**A table of crystals that contain hafnium with their band gaps**

We start from a table of 7 crystals that contain hafnium. The columns give the band gaps, which were obtained from PBE0@PBE calculations run in GPAW. Keep in mind that the geometries come from an earlier relaxation with PBE. Note the difference in kind here: the mean atomic mass comes from the formula alone, not from the calculations.

```
crystal	band gap (eV)	mean atomic mass (u)
HfSi2GeN4O2 (P1)	5.76	39.5
HfSn3F10 (Pmmm)	4.06	51.8
Ba2HfO4 (I4/mmm)	5.80	73.9
SrHfO3 (Cmcm)	6.44	62.8
HfSnO4 (Cmmm)	4.66	60.2
SrHfO3 (I4/mcm)	6.56	62.8
ZrHfSi2Ge2N8 (Pm)	3.92	41.7
```

Of all the crystals listed, SrHfO3 (I4/mcm) has the largest band gap, 6.56 eV, while ZrHfSi2Ge2N8 has the smallest, 3.92 eV. In most rows, the band gap is larger when the mean atomic mass is higher. This is a tendency rather than a strict rule. A departure from this is found for HfSn3F10 and HfSi2GeN4O2. Although the mean atomic mass of HfSn3F10 is higher (51.8 u versus 39.5 u), its band gap is smaller (4.06 eV versus 5.76 eV).